This table gathers the band gap, mean nearest-neighbour distance and work function of 12 films that contain magnesium, all computed at the PBEsol level with VASP 6.6.1.

```
crystal           crystal structure                     film  band gap (eV)  mean nearest-neighbour distance (Å)  work function (eV)
MgAu(110)                 CsCl type                   18.4 Å           0.00                                2.799                4.13
MgAgN(010)                     Pnma                    5.4 Å           0.00                                2.157                4.40
Mg2Be5Al3B5(110)                  –   9 Å, Mg at the surface           0.00                                2.092                3.88
MgZnAl2Pt4(001)                   –  10 Å, Zn at the surface           0.00                                2.548                4.85
MgPb(001)                      Pmma                   10.7 Å           0.00                                3.149                3.80
MgIn2(010)                     C2/m                    8.7 Å           0.00                                3.170                3.99
MgCuSn(110)            half-Heusler                    6.5 Å           0.00                                2.623                4.21
MgPdO2(10-10)                  R-3m                    5.3 Å           0.00                                1.947                5.16
MgZn2CdO4(010)                 Amm2                    3.9 Å           0.00                                1.945                5.67
SrMgIn(10-10)                     –   9 Å, Mg at the surface           0.00                                3.169                3.65
MgZrInRu(110)                  P4mm                    4.6 Å           0.00                                2.677                4.15
MgZr3(111)               Cu3Au type                    5.1 Å           0.00                                2.929                4.02
```

The mean nearest-neighbour distance ranges from 1.945 Å for MgZn2CdO4(010) to 3.170 Å for MgIn2(010). A larger work function usually goes along with a smaller mean nearest-neighbour distance, although the pattern is not strict. The tendency does not hold everywhere. For MgZrInRu(110), the work function is 4.15 eV, above the 3.88 eV of Mg2Be5Al3B5(110), but the mean nearest-neighbour distance of MgZrInRu(110), 2.677 Å, is larger than that of Mg2Be5Al3B5(110), 2.092 Å.